For 16 germanium-doped crystals that contain sulfur, the following table gives the distance to the site's neighbours and change in volume per atom as calculated with r2SCAN in VASP 6.6.1.

| crystal | crystal structure | defect | mean distance to neighbours (Å) | change in volume (%) |
|---|---|---|---|---|
| CuInS2 | I-42d | Ge-doped, cell of 32 atoms | 2.451 | −0.50 |
| SiS2 | P2_1/c | Ge-doped, cell of 36 atoms | 2.230 | 0.70 |
| AgGaS2 | I-42d | Ge-doped, cell of 32 atoms | 2.482 | 0.78 |
| AlCuS2 | I-42d | Ge-doped, cell of 32 atoms | 2.413 | 1.28 |
| Cu3SbS4 | I-42m | Ge-doped, cell of 32 atoms | 2.266 | −1.99 |
| AlAgS2 | I-42d | Ge-doped, cell of 32 atoms | 2.403 | 1.31 |
| ZnAg2SnS4 | I-4 | Ge-doped, cell of 32 atoms | 2.243 | −1.68 |
| PdSbS | P2_13 | Ge-doped, cell of 24 atoms | 2.500 | −1.74 |
| Al2CdS4 | I-4 | Ge-doped, cell of 35 atoms | 2.405 | 1.10 |
| CuBS2 | I-42d | Ge-doped, cell of 32 atoms | 2.351 | 4.92 |
| GaCuS2 | I-42d | Ge-doped, cell of 32 atoms | 2.418 | 1.15 |
| PtS | P4_2/mmc | Ge-doped, cell of 32 atoms | 2.384 | 0.72 |
| LiZnPS4 | I-4 | Ge-doped, cell of 35 atoms | 2.204 | 1.17 |
| NiSbS | P2_13 | Ge-doped, cell of 24 atoms | 2.453 | −1.80 |
| BPS4 | I-4 | Ge-doped, cell of 30 atoms | 2.370 | 5.80 |
| Ag3AsS4 | P-43m | Ge-doped, cell of 32 atoms | 2.231 | −0.41 |

The distance to the site's neighbours is largest for Ge-doped PdSbS, at 2.500 Å, and smallest for Ge-doped LiZnPS4, at 2.204 Å. We find no clear connection between the distance to the site's neighbours and the change in volume per atom of these crystals.